Electron affinity, energy above the bulk and minimum direct gap of single layers: calculated values

We calculated the electron affinity, energy above the bulk and minimum direct gap of 12 single layers using LDA as implemented in CP2K. The table below collects the values.

| crystal | electron affinity (eV) | energy above the bulk (J/m²) | minimum direct gap (eV) |
|---|---|---|---|
| Mg2ZnCl6 | 3.16 | 0.15 | 5.2 |
| CdI2 | 4.01 | 0.12 | 2.6 |
| Bi2PICl2 | 4.18 | 0.26 | 1.2 |
| MgAl2H8 | 3.27 | 0.44 | 4.6 |
| MgSnO2 | 3.53 | 0.38 | 2.3 |
| InBiSe3 | 5.29 | 0.23 | 0.4 |
| Ge2Sb2Se5 | 4.71 | 0.27 | 0.6 |
| GeC | 2.65 | 0.21 | 2.1 |
| GeSn3Se8 | 5.59 | 0.24 | 0.5 |
| BiSbN2F2 | 5.15 | 0.42 | 2.0 |
| Sb4Se3S3 | 4.46 | 0.48 | 1.1 |
| GeAsSe | 3.67 | 0.26 | 2.0 |

At one end of the range was Mg2ZnCl6, with a minimum direct gap of 5.2 eV. At the other was InBiSe3, with 0.4 eV. Broadly, the crystals with the larger electron affinities were those with the smaller minimum direct gaps. The tendency did not hold for CdI2 and GeC. Although CdI2 had the larger electron affinity, 4.01 eV against 2.65 eV, its minimum direct gap was larger (2.6 eV against 2.1 eV). For the 3 crystals that contain magnesium, the average minimum direct gap was 4.0 eV. The remaining crystals averaged 1.4 eV.